Below are calculated values for 11 films that contain silicon. The table gives the electron affinity, minimum direct gap and ionisation energy, computed with PBEsol in GPAW 26.7.0.

\begin{tabular}{lrrrrr}
\hline
crystal & crystal structure & film & electron affinity (eV) & minimum direct gap (eV) & ionisation energy (eV) \\
\hline
Mg2SiO4(010) & Pbam & 8.8 Å & 2.3 & 3.7 & 5.928 \\
Si4GeC3(010) & Cm & 8.0 Å & 4.3 & 0.8 & 4.817 \\
SiGe(11-20) & wurtzite & 9.8 Å, H-capped & 3.3 & 1.7 & 4.582 \\
SnSiO4(010) & P2\_1/c & 6.8 Å & 5.9 & 2.0 & 7.911 \\
ZrSiGe2O8(010) & Cmmm & 9.6 Å & 5.2 & 1.7 & 6.923 \\
Ca2Si2As3Br3(010) & Cm & 4.1 Å & 3.5 & 1.6 & 5.033 \\
Mg2SiSnO6(100) & – & 10 Å, Sn at the surface & 4.1 & 2.4 & 6.439 \\
SiGe3(010) & Imm2 & 6.5 Å, H-capped & 3.7 & 0.8 & 4.514 \\
SiGe2Sn(110) & I-42d & 10.3 Å, H-capped & 3.6 & 0.9 & 4.460 \\
Si2Ge(010) & Imma & 5.8 Å, H-capped & 3.2 & 1.3 & 4.549 \\
SiGe2(101) & I4\_1/amd & 3.9 Å, H-capped & 3.0 & 2.1 & 4.929 \\
\hline
\end{tabular}

Crystals with a higher ionisation energy mostly have a larger minimum direct gap as well. An exception to the trend: SnSiO4(010) has a higher ionisation energy than Mg2SiO4(010) (7.911 eV against 5.928 eV), but a smaller minimum direct gap (2.0 eV against 3.7 eV). The 4 crystals that contain oxygen have a mean minimum direct gap of 2.5 eV. The others have a mean of 1.3 eV.